## Comparing crystals that contain gallium by volume per atom, formation energy and maximum zone-centre phonon frequency without LO shift

For 12 crystals that contain gallium, the table gives the volume per atom, formation energy and maximum zone-centre phonon frequency without LO shift as calculated with PBEsol. The calculations were run in VASP. The calculations describe the crystals as given, but they do not establish that all of them can be made. Some have so far existed only on paper.

| crystal | structure | volume per atom (Å³) | formation energy (eV/atom) | max. phonon at Γ, no LO shift (cm⁻¹) |
|---|---|---|---|---|
| GaPO4 | I-4 | 15.066 | −2.212 | 1033.7 |
| GaCuW2O8 | P2 | 10.672 | −1.905 | 851.0 |
| YScGaN3 | I4mm | 12.038 | −1.255 | 599.3 |
| YGa3N4 | P3m1 | 12.857 | −0.732 | 719.0 |
| ZrZn2Ga | P4/mmm | 16.059 | −0.460 | 242.2 |
| AlGa3P2N2 | Cmm2 | 15.222 | −0.400 | 550.2 |
| Ga2PN | Pmc2_1 | 15.298 | −0.348 | 577.3 |
| Ga2Ag2TeSe3 | Fmm2 | 25.603 | −0.327 | 249.5 |
| Al3GaSbAs3 | Pmm2 | 24.390 | −0.296 | 369.4 |
| Ga2In2SbAs3 | Pm | 26.873 | −0.192 | 254.2 |
| GaCu2 | I4/mmm | 12.459 | −0.091 | 198.9 |
| GaIn3Sb3P | Pmm2 | 30.670 | −0.086 | 277.4 |

At 1033.7 cm⁻¹, the maximum zone-centre phonon frequency without LO shift of GaPO4 is the highest in this set, while GaCu2 has the lowest maximum zone-centre phonon frequency without LO shift, 198.9 cm⁻¹. As a general tendency, the formation energy and the maximum zone-centre phonon frequency without LO shift move in opposite directions: crystals whose formation energy is higher usually have a lower maximum zone-centre phonon frequency without LO shift.

One exception is Al3GaSbAs3 compared with ZrZn2Ga: its formation energy is higher, −0.296 eV/atom against −0.460 eV/atom, but its maximum zone-centre phonon frequency without LO shift of 369.4 cm⁻¹ is higher than the 242.2 cm⁻¹ of ZrZn2Ga. Among the crystals, 3 contain antimony. Their mean maximum zone-centre phonon frequency without LO shift is 300.3 cm⁻¹, compared with 557.9 cm⁻¹ for the remaining ones.